## Volume per atom, formation energy and density of states near the Fermi level for a set of crystals that contain rhodium

The volume per atom, formation energy and density of states near the Fermi level of 8 crystals that contain rhodium were computed with r2SCAN+rVV10 in VASP. The table collects the results.

<table>
<tr><th>crystal</th><th>volume per atom (Å³)</th><th>formation energy (eV/atom)</th><th>DOS within 0.2 eV of the Fermi level (states/eV per atom)</th></tr>
<tr><td>ScRhGe (P-62m)</td><td>16.4</td><td>−1.07</td><td>0.4</td></tr>
<tr><td>RhTe2 (CdI2 type)</td><td>24.1</td><td>−0.44</td><td>0.5</td></tr>
<tr><td>LiYbRhSb (F-43m)</td><td>17.8</td><td>−0.79</td><td>0.6</td></tr>
<tr><td>ZrRh3 (Cu3Au type)</td><td>15.1</td><td>−0.75</td><td>0.8</td></tr>
<tr><td>TiRh7 (Fm-3m)</td><td>13.8</td><td>−0.35</td><td>0.8</td></tr>
<tr><td>Rh7W (Fm-3m)</td><td>13.8</td><td>−0.10</td><td>0.9</td></tr>
<tr><td>AlRh7 (Fm-3m)</td><td>13.6</td><td>−0.28</td><td>0.9</td></tr>
<tr><td>Nb3AlRhMo3 (Pmm2)</td><td>16.2</td><td>−0.17</td><td>1.2</td></tr>
</table>

Of all entries, RhTe2 has the largest volume per atom (24.1 Å³). AlRh7 has the smallest (13.6 Å³). Where the volume per atom is larger, the density of states near the Fermi level is usually lower. The tendency does not hold for Nb3AlRhMo3 and TiRh7. Although the volume per atom of Nb3AlRhMo3 is larger (16.2 Å³ against 13.8 Å³), its density of states near the Fermi level is higher (1.2 states/eV per atom against 0.8 states/eV per atom). The volume per atom of ScRhGe (16.4 Å³) is close to that of Nb3AlRhMo3 (16.2 Å³). The density of states near the Fermi level, however, is 0.4 states/eV per atom for ScRhGe and 1.2 states/eV per atom for Nb3AlRhMo3.